**Calculated values: lattice parameter a, density and density of states near the Fermi level of crystals of space group P-3m1 that contain carbon**

In the following table, 9 crystals of space group P-3m1 that contain carbon are compared by their lattice parameter a, density and density of states near the Fermi level, as calculated with rev-vdW-DF2 in Quantum ESPRESSO 7.5. Values of the mean atomic mass come from the chemical formula alone and are not outputs of the calculations.

```
crystal    a (Å)  density (g/cm³)  mean atomic mass (u)  DOS within 0.2 eV of the Fermi level (states/eV per atom)
CuAgB2C2  2.7358            6.042                  36.2                                                       0.16
GaCCl     3.3165            4.189                  39.1                                                       0.12
LiAuB2C2  2.7231            6.628                  41.6                                                       0.27
InAgB2C2  2.8204            6.587                  44.7                                                       0.18
GaCBr     3.4252            5.187                  53.9                                                       0.14
InAuB2C2  2.8107            8.553                  59.6                                                       0.23
GaCI      3.5345            5.787                  69.5                                                       0.31
MgTl2C2   3.6751            8.926                  91.4                                                       0.41
Tl2PbC2   3.6231           10.992                 128.0                                                       0.70
```

Crystals with a higher density generally have a higher density of states near the Fermi level as well. Compared with GaCI, InAgB2C2 has a higher density (6.587 g/cm³ versus 5.787 g/cm³) but a lower density of states near the Fermi level (0.18 states/eV per atom versus 0.31 states/eV per atom), contrary to the general pattern.